So far, 12 point defects in crystals that contain silicon have been calculated with rigid-ion Morse in LAMMPS, and their maximum shift of a host atom and outward shift of the neighbours are listed in the table.

```
crystal    crystal structure                                                                      defect  max. shift of a host atom (Å)  mean outward shift of neighbours (Å)
SiGeO4                  Cmmm                                         Ge-on-Si antisite, cell of 24 atoms                           0.04                                 0.036
Si3GeO8                 Cmmm                           Ge-on-Si antisite (site 1 of 2), cell of 24 atoms                           0.05                                 0.037
SiGe3O8                 Cmmm                           Si-on-Ge antisite (site 1 of 2), cell of 24 atoms                           0.05                                -0.037
Mg2SiGeO6                 R3                                         Ge-on-Si antisite, cell of 40 atoms                           0.07                                 0.041
TiSi2GeO8               Immm                                         Ti-on-Si antisite, cell of 36 atoms                           0.09                                 0.073
Si2GeSnO8                 Pm                           Ge-on-Si antisite (site 2 of 2), cell of 48 atoms                           0.09                                 0.041
TiSiO4                  Cmmm  Si-on-Ti antisite, −2% biaxial strain in the (001) plane, cell of 24 atoms                           0.10                                -0.077
SiGe2SnO8               Cmmm                                         Sn-on-Ge antisite, cell of 24 atoms                           0.12                                 0.095
Si3SnO8                 Immm                           Sn-on-Si antisite (4-fold site), cell of 36 atoms                           0.19                                 0.186
SnSiO4              I4_1/amd                                         Si-on-Sn antisite, cell of 36 atoms                           0.21                                -0.020
Zr2SiGeO8                I-4                           Si-on-Zr antisite (site 2 of 2), cell of 24 atoms                           0.32                                -0.040
ZrSiO4                I4_1/a                                         Zr-on-Si antisite, cell of 24 atoms                           0.40                                 0.333
```

No clear connection between outward shift of the neighbours and maximum shift of a host atom appears in these results. Taking the 8 crystals that contain germanium separately, their mean maximum shift of a host atom is 0.10 Å, and that of the others 0.23 Å. At 0.40 Å, the maximum shift of a host atom of the Zr-on-Si antisite in ZrSiO4 is the largest in the set, while the Ge-on-Si antisite in SiGeO4 comes lowest with 0.04 Å.